This table summarises the effective electron mass, volume per atom and formation energy of 6 crystals that contain zirconium. Each value comes from an r2SCAN+D3(BJ) calculation run in VASP.

```json
[
  {"crystal": "ZrS2 (CdI2 type)", "electron mass (mₑ)": 0.67, "volume per atom (Å³)": 22.70, "formation energy (eV/atom)": -1.8678},
  {"crystal": "ZrSeS (C2/m)", "electron mass (mₑ)": 0.63, "volume per atom (Å³)": 24.20, "formation energy (eV/atom)": -1.7232},
  {"crystal": "Zr2Se3S (P-3m1)", "electron mass (mₑ)": 0.50, "volume per atom (Å³)": 24.89, "formation energy (eV/atom)": -1.6481},
  {"crystal": "Zr4HfPtS12 (C2/m)", "electron mass (mₑ)": 0.74, "volume per atom (Å³)": 22.14, "formation energy (eV/atom)": -1.5923},
  {"crystal": "ZrSn3Se2S6 (C2/m)", "electron mass (mₑ)": 0.54, "volume per atom (Å³)": 23.84, "formation energy (eV/atom)": -0.7974},
  {"crystal": "ZrSn3Se3S5 (P1)", "electron mass (mₑ)": 0.49, "volume per atom (Å³)": 24.30, "formation energy (eV/atom)": -0.7743}
]
```

Of the crystals listed, Zr2Se3S has the largest volume per atom (24.89 Å³) and Zr4HfPtS12 the smallest (22.14 Å³). Sorting the table by volume per atom shows the effective electron mass generally decreasing, with some exceptions. For ZrSeS and ZrSn3Se2S6 the pattern is reversed: ZrSeS has the larger volume per atom (24.20 Å³ vs 23.84 Å³) but the larger effective electron mass (0.63 mₑ vs 0.54 mₑ).